## Summary of band gap and net spin moment per atom for crystals of space group C2

This memo covers 6 crystals of space group C2. Their band gap and net spin moment per atom were calculated with VASP 6.6.1 using r2SCAN+rVV10, and the results are tabulated below. The geometries used here are those obtained from an earlier relaxation with rev-vdW-DF2. The mean atomic mass is not a calculated result: it follows directly from the chemical formula.

```
crystal     mean atomic mass (u)  band gap (eV)  net moment per atom (μB)
MnFeP2S6                    36.5           0.00                       0.9
CrNiAs2Se6                  73.4           0.00                       0.2
MnNiSb2S6                   55.0           0.00                       0.3
NiGeP2Se6                   66.7           0.47                       0.2
MnSnP2S6                    42.8           1.43                       0.5
MnNiP2S6                    36.8           0.97                       0.3
```

MnFeP2S6 and MnNiP2S6 are almost level on mean atomic mass, at 36.5 u and 36.8 u, yet the net spin moment per atom is 0.9 μB for the one and 0.3 μB for the other. The data suggest that the net spin moment per atom is generally smaller for crystals with a higher mean atomic mass. Compare MnSnP2S6 with MnNiP2S6: mean atomic mass 42.8 u against 36.8 u, net spin moment per atom 0.5 μB against 0.3 μB. Here the higher mean atomic mass comes with a larger net spin moment per atom, contrary to the tendency.